The table lists 15 point defects in crystals that contain potassium together with their maximum gap near the Fermi level, distance to the site's neighbours and change in volume per atom, calculated with PBEsol in GPAW 26.7.0.

```
crystal  crystal structure                      defect  max. gap near the Fermi level (eV)  mean distance to neighbours (Å)  change in volume (%)
K4ZnP2                R-3m  Ba-doped, cell of 28 atoms                                 1.0                            3.635                  0.14
K4HgP2                R-3m  Na-doped, cell of 28 atoms                                 1.0                            3.546                 -1.51
K2NaCl3              P-3m1  Cs-doped, cell of 24 atoms                                 4.9                            3.257                  3.29
RbKH2               P4/mmm                       25% O                                 3.4                            3.109                 -4.99
KCl              rock salt                     12.5% O                                 3.8                            2.970                 -3.74
K3ZnH5              I4/mcm  Ba-doped, cell of 36 atoms                                 3.0                            2.890                 -0.18
K2PtH4              I4/mmm  Rb-doped, cell of 28 atoms                                 2.6                            2.887                  1.88
KTiCuN2              P-4m2                      25% Sr                                 0.9                            2.776                 -1.72
K4ZnAs2               R-3m  Cd-doped, cell of 28 atoms                                 0.7                            2.457                  1.35
K4HgAsP                R3m  Si-doped, cell of 28 atoms                                 0.4                            2.436                  0.64
K2PdBr4             P4/mmm                      25% Cu                                 1.4                            2.414                 -0.12
KLaO2                 R-3m                      25% Zr                                 2.9                            2.155                 -6.57
KScO2                 R-3m                    14.3% Hf                                 3.7                            2.119                  0.54
CsKMnH6              F-43m  Cr-doped, cell of 36 atoms                                 2.1                            1.696                  0.07
KHS                 Pmc2_1  Se-doped, cell of 24 atoms                                 2.9                            1.487                  1.37
```

A relation between the distance to the site's neighbours and the change in volume per atom is not apparent from these data. For KLaO2 with 25% Zr and KScO2 with 14.3% Hf, nearly equal values of distance to the site's neighbours (2.155 Å, 2.119 Å) are accompanied by clearly different values of change in volume per atom (-6.57 %, 0.54 %). The largest change in volume per atom in the table belongs to Cs-doped K2NaCl3, with 3.29 %, and the smallest to KLaO2 with 25% Zr, with -6.57 %.